## Calculated band gap, volume per atom and density of crystals of four elements

For 9 crystals of four elements, the band gap, volume per atom and density listed here come from calculations with PBEsol, carried out in the unnamed plane-wave code.

| crystal | band gap (eV) | volume per atom (Å³) | density (g/cm³) |
|---|---|---|---|
| TaMo3CN3 (P3m1) | 0.0 | 12.134 | 8.943 |
| TaNbAg2O6 (R3) | 1.7 | 11.980 | 8.117 |
| Ba3TiTa2O9 (P-3m1) | 0.0 | 13.214 | 8.091 |
| Ga3BSb2N2 (Pm) | 0.0 | 16.512 | 6.179 |
| Zr2TiSnO8 (Pmma) | 1.9 | 12.026 | 5.489 |
| ZnSnSbP (Cc) | 0.2 | 26.247 | 5.327 |
| Ca2ZrSnO6 (Pmm2) | 3.2 | 13.625 | 4.705 |
| NaLi3C2O6 (P-3m1) | 3.3 | 10.747 | 2.109 |
| NaLiCO3 (P6_3/mmc) | 3.1 | 11.916 | 2.089 |

As a rule, crystals with a higher density here have a smaller band gap, though the pattern is not without exceptions. Not every crystal follows suit. Although TaNbAg2O6 exceeds Ga3BSb2N2 in density, with 8.117 g/cm³ against 6.179 g/cm³, its band gap of 1.7 eV is larger than that of Ga3BSb2N2, which is 0.0 eV. A mean band gap of 2.2 eV for the 6 crystals that contain oxygen stands against 0.1 eV for all the others.

Band gaps calculated with PBEsol are usually smaller than the measured ones.